**Crystals that contain cobalt: calculated Poisson's ratio, transverse speed of sound and shear modulus**

Here we give the Poisson's ratio, transverse speed of sound and shear modulus for 16 crystals that contain cobalt. These are calculated values, obtained with PET-OMat-S in UPET 0.3.1.

```
crystal         structure  Poisson's ratio  transverse speed of sound (km/s)  shear modulus (GPa)
Al2CoNiO6              R3            0.271                              4.71                109.0
FeCoPd               Imm2            0.116                              3.23                106.9
Co3Ir          Cu3Au type            0.149                              2.83                103.7
MnCo6               P-3m1            0.085                              3.36                102.7
CoPdPtRu             Pmmm            0.296                              2.66                 96.6
Co3IrSi4               R3            0.310                              3.33                 96.3
Hf3Co3Si2Ge           P-6            0.285                              2.87                 87.2
Mn3Co2RuGe6          Cmmm            0.253                              3.36                 85.2
CdCo6Cu2Si3          Cmmm            0.290                              3.22                 83.7
FeCo6Pt              Cmcm            0.283                              2.78                 83.2
Co5Cu                P2/m            0.301                              3.03                 82.6
HfV3Co4             Im-3m            0.327                              2.78                 69.3
Al2CoNi            P4/mmm            0.319                              3.33                 66.9
CoCu4                I4/m            0.332                              2.52                 56.7
Co3Mo3Si2GeSn          Pm            0.382                              2.37                 44.9
CoNiAu2Sn4           P2/m            0.325                              1.90                 37.1
```

Of all the crystals in the table, Co3Mo3Si2GeSn has the highest Poisson's ratio (0.382) and MnCo6 has the lowest Poisson's ratio (0.085). Crystals with a higher shear modulus tend to have a lower Poisson's ratio, though not without exceptions. The trend has exceptions. Co3IrSi4 has a higher shear modulus than FeCo6Pt (96.3 GPa against 83.2 GPa), yet its Poisson's ratio, 0.310, is higher than that of FeCo6Pt, 0.283. Al2CoNiO6 and MnCo6 also go against the tendency: Al2CoNiO6 has the higher shear modulus (109.0 GPa against 102.7 GPa), yet its Poisson's ratio is higher than that of MnCo6 (0.271 against 0.085). Compare Al2CoNiO6 (shear modulus 109.0 GPa, Poisson's ratio 0.271) with FeCoPd (shear modulus 106.9 GPa, Poisson's ratio 0.116). The shear modulus nearly agrees, while the Poisson's ratio does not.